Below are 11 crystals that contain lithium. Their formation energy, transverse speed of sound and Poisson's ratio were calculated with MACE-MPA-0+D3(BJ). The program was MACE.

```
crystal      structure  formation energy (eV/atom)  transverse speed of sound (km/s)  Poisson's ratio
Li2PtH4         I4/mmm                      -0.495                             1.733            0.312
NaLiS2            P3m1                      -0.993                             2.484            0.327
Li2SnS3         Cmc2_1                      -1.013                             2.279            0.316
Li2AgI3         Cmc2_1                      -1.116                             0.936            0.414
Li2SnS2O            P1                      -1.299                             2.291            0.321
Li3NO4            Pnma                      -1.361                             4.087            0.262
Li4TaNb3O12         R3                      -2.743                             3.508            0.257
LiHf2BiO6         C2/m                      -2.748                             1.828            0.206
RbLiTa2O6        Fm-3m                      -2.762                             4.018            0.247
Li2TaNbO6           R3                      -2.764                             3.571            0.236
Li4Ta3NbO12         R3                      -2.867                             3.526            0.226
```

Li2AgI3 has the highest Poisson's ratio, with 0.414. LiHf2BiO6 has the lowest, with 0.206. The formation energy and the Poisson's ratio tend to rise together. There may be exceptions. An exception is Li2PtH4. Its formation energy of -0.495 eV/atom is higher than the -1.116 eV/atom of Li2AgI3. Its Poisson's ratio of 0.312 is lower than the 0.414 of Li2AgI3. Take the 7 crystals that contain oxygen. Their Poisson's ratios average 0.251. The remaining crystals average 0.342. These calculations do not settle whether each crystal can be made. Several may exist only on paper.